Computed volume per atom and density of crystals of space group C2/m

This table collects calculated values of volume per atom and density for 7 crystals of space group C2/m. The calculations used PET-OMat-S as implemented in UPET 0.3.1. The column of mean atomic masses is taken from the formulas rather than computed.

\begin{tabular}{lrrr}
\hline
crystal & mean atomic mass (u) & volume per atom (Å³) & density (g/cm³) \\
\hline
Cd2HgC3N6 & 45.5 & 14.09 & 5.359 \\
Mg6SbAsP2 & 40.4 & 23.94 & 2.806 \\
YIn3N4 & 61.2 & 13.48 & 7.535 \\
Na6ZnSn2 & 49.0 & 28.99 & 2.805 \\
Si2Sn & 58.3 & 24.89 & 3.889 \\
Ti6C5N & 30.1 & 10.08 & 4.958 \\
Sr2ZrHfN4 & 62.6 & 14.59 & 7.126 \\
\hline
\end{tabular}

Of all crystals in the table, Na6ZnSn2 has the largest volume per atom, at 28.99 Å³. The smallest volume per atom belongs to Ti6C5N, at 10.08 Å³. On the whole, the crystals with the higher density are those with the smaller volume per atom. One exception is Sr2ZrHfN4. Its density of 7.126 g/cm³ exceeds the 4.958 g/cm³ of Ti6C5N, but its volume per atom (14.59 Å³) is larger than that of Ti6C5N (10.08 Å³). Of the two crystals, Sr2ZrHfN4 has the larger volume per atom. It is nonetheless the denser one. The reason is the mean atomic mass, which is 62.6 u for Sr2ZrHfN4 and 30.1 u for Ti6C5N. The heavier atoms more than offset the extra volume. For the 4 crystals that contain nitrogen, the mean volume per atom is 13.06 Å³. It is 25.94 Å³ for all other crystals.

The calculations leave open whether each of these crystals can be made. Some exist only as proposals on paper.